Calculated elastic constant C11 and Debye temperature: crystals that contain yttrium

The elastic constant C11 and Debye temperature in the following table are calculated values. They were obtained with MACE-MPA-0 in MACE for 11 crystals that contain yttrium. You do not need a calculation for the mean atomic mass: it is determined by the formula alone.

```
crystal               mean atomic mass (u)  C11 (GPa)  elastic Debye temperature (K)
YZnAlPd (F-43m)                         72     117.86                          139.2
YAlAu (half-Heusler)                   104      96.62                          197.9
YSc4N5 (I4/m)                           34     365.88                          804.7
Y3ScB8 (P6/mmm)                         33     390.22                          786.1
YScInN3 (P3m1)                          48     326.11                          552.8
YSc2Al2As5 (R3m)                        61     128.83                          331.4
YHg (CsCl type)                        145      83.22                          180.2
YSc2GaN4 (P4/mmm)                       38     329.09                          658.7
YTlSeS (R3m)                           101      71.39                          207.6
LaYSc2O6 (P-3m1)                        41     217.41                          493.1
KYHf2O6 (P4/mmm)                        58     303.00                          479.7
```

- The highest elastic constant C11 in the table belongs to Y3ScB8 and the lowest elastic constant C11 to YTlSeS.
- Crystals with a higher mean atomic mass tend to have a lower elastic constant C11.
- YAlAu and YTlSeS go against this tendency. The mean atomic mass is 104 u for YAlAu and 101 u for YTlSeS, so it is higher for YAlAu, but the elastic constant C11 of YAlAu is higher: 96.62 GPa compared with 71.39 GPa.
- Averaged over the 3 crystals that contain nitrogen, the elastic constant C11 comes to 340.36 GPa. The other crystals average 176.07 GPa.